### Computed values of lattice parameter c and minimum optical phonon frequency for crystals of space group P2/m that contain fluorine

Calculations with PET-MAD-S 1.6 in UPET were carried out for 9 crystals of space group P2/m that contain fluorine. The table gives the resulting lattice parameter c and minimum optical phonon frequency.

```
crystal   c (Å)  min. optical phonon at Γ (cm⁻¹)
BaSiF6     6.98                          −507.78
BaTiF6     7.43                          −440.09
LaScF6     6.79                          −185.26
AlSbP2F2   5.70                          −104.78
LuScF6     6.53                           −81.69
La4N3F3    7.14                           −70.07
LaLuF6     6.99                           −69.86
NaLi2F3    7.37                           −49.28
LuYF6      6.76                           −48.17
```

The minimum optical phonon frequency and the lattice parameter c do not appear to be related in any clear way here.

Any negative frequency in the phonon table corresponds to an imaginary frequency and signals that the structure, as currently arranged, is not stable.